Distance to the site's neighbours and change in volume per atom of selected point defects in crystals that contain niobium

For 18 point defects in crystals that contain niobium we give the distance to the site's neighbours and change in volume per atom. All values were computed with PBE+D3(BJ) using VASP.

| crystal | crystal structure | defect | mean distance to neighbours (Å) | change in volume (%) |
|---|---|---|---|---|
| NbW2MoSe8 | Pmm2 | 12.5% Sb | 2.8850 | 2.41 |
| ScNbSe2S2 | P3m1 | I-doped, cell of 24 atoms | 2.8530 | 3.64 |
| NbMoSe2S2 | P3m1 | Sb-doped, cell of 24 atoms | 2.7807 | 0.24 |
| NbVW2S8 | Pmm2 | 12.5% As | 2.6799 | 0.34 |
| NbSeS | P3m1 | 25% In | 2.6608 | 4.67 |
| NbWSe4 | P-6m2 | Sc-doped, cell of 24 atoms | 2.6338 | 2.23 |
| NbWTe2S2 | P3m1 | As-doped, cell of 24 atoms | 2.5871 | -1.51 |
| TaNbSe2S2 | P3m1 | As-doped, cell of 24 atoms | 2.5651 | -0.02 |
| Nb4Se3S5 | P3m1 | 6.67% Cl | 2.5494 | 0.39 |
| TaNbSe3S | P3m1 | Cl-doped, cell of 36 atoms | 2.5404 | -0.04 |
| NbW3Se8 | Pmm2 | Mo-doped, cell of 24 atoms | 2.5396 | -0.05 |
| NbWSe3S | Pm | 8.33% Cl | 2.5005 | -0.67 |
| NbSbS4 | P3m1 | Mo-doped, cell of 24 atoms | 2.4913 | 0.00 |
| Ta3NbS8 | C2/m | 12.5% P | 2.4727 | -0.15 |
| Nb2WMoS8 | P3m1 | 25% Ta | 2.4496 | 0.16 |
| NbW2MoS8 | P-6m2 | P-doped, cell of 36 atoms | 2.4248 | -0.35 |
| NbMo3Se8 | Pmm2 | S-doped, cell of 24 atoms | 2.4088 | -0.68 |
| HfNbS4 | P-3m1 | 6.25% N | 2.0382 | -2.54 |

- The distance to the site's neighbours and the change in volume per atom tend to rise together.
- As-doped NbWTe2S2 and Nb2WMoS8 with 25% Ta go against this: As-doped NbWTe2S2 has the larger distance to the site's neighbours (2.5871 Å against 2.4496 Å), yet its change in volume per atom is smaller (-1.51 % against 0.16 %).
- The mean change in volume per atom is 1.10 % over the 11 crystals that contain selenium and -0.58 % over the remainder.
- Compare NbVW2S8 with 12.5% As and NbSeS with 25% In: the distance to the site's neighbours is 2.6799 Å and 2.6608 Å, practically the same, but the change in volume per atom is 0.34 % and 4.67 %.
- The largest change in volume per atom belongs to NbSeS with 25% In (4.67 %) and the smallest to HfNbS4 with 6.25% N (-2.54 %).